**Crystals that contain cobalt and their densities of states near the Fermi level**

The densities of states near the Fermi level were calculated for 11 crystals that contain cobalt. The method is LDA. The program is Quantum ESPRESSO. The crystal structures were relaxed beforehand with a different method, PBE. The column for mean atomic mass follows directly from each formula.

| crystal | structure | mean atomic mass (u) | DOS within 0.2 eV of the Fermi level (states/eV per atom) |
|---|---|---|---|
| CoNiMo4 | R-3m | 83.57 | 1.28 |
| AlCoCu | half-Heusler | 49.82 | 1.00 |
| CoCu5Ag2 | P3m1 | 74.05 | 0.54 |
| VCo2Si6 | P-3m1 | 37.48 | 0.39 |
| Al2CoRh | P4/mmm | 53.95 | 0.39 |
| CoSi2 | fluorite | 38.37 | 0.35 |
| CoSb2 | Pnnm | 100.82 | 0.34 |
| CoNi3Si4 | Pm | 43.42 | 0.29 |
| CoPd3Si4 | Pm | 61.32 | 0.29 |
| CoPtSi4 | R-3m | 61.06 | 0.20 |
| CoNiPtSi6 | I4mm | 53.47 | 0.17 |

There is no clear link between the density of states near the Fermi level and the mean atomic mass here.